The mean nearest-neighbour distance and maximum atomic spin moment of some sheets that contain sulfur

The table lists the mean nearest-neighbour distance and maximum atomic spin moment of 13 sheets that contain sulfur. All values were calculated with PBEsol in GPAW 26.7.0.

| crystal | mean nearest-neighbour distance (Å) | max. spin moment of an atom (μB) |
|---|---|---|
| NbCrSe3S | 2.4208 | 2.205 |
| CrMoGe2S6 | 2.2986 | 2.611 |
| TaVSn2S8 | 2.4352 | 1.139 |
| MnBi2S4 | 2.6501 | 4.150 |
| CoPS3 | 2.1538 | 0.130 |
| CrSbS4 | 2.3949 | 2.408 |
| CrGaS2Cl2 | 2.3768 | 2.675 |
| AlCoP2S6 | 2.1327 | 1.591 |
| HfTiMoS6 | 2.4301 | 0.615 |
| MnGeP2S6 | 2.1622 | 4.085 |
| MnSeS | 2.3403 | 2.550 |
| TiTaSe2S2 | 2.4752 | 0.136 |
| Mn2P2Se5S | 2.2465 | 3.905 |

The maximum atomic spin moment does not tell us much about the mean nearest-neighbour distance in this table. There is no clear pattern.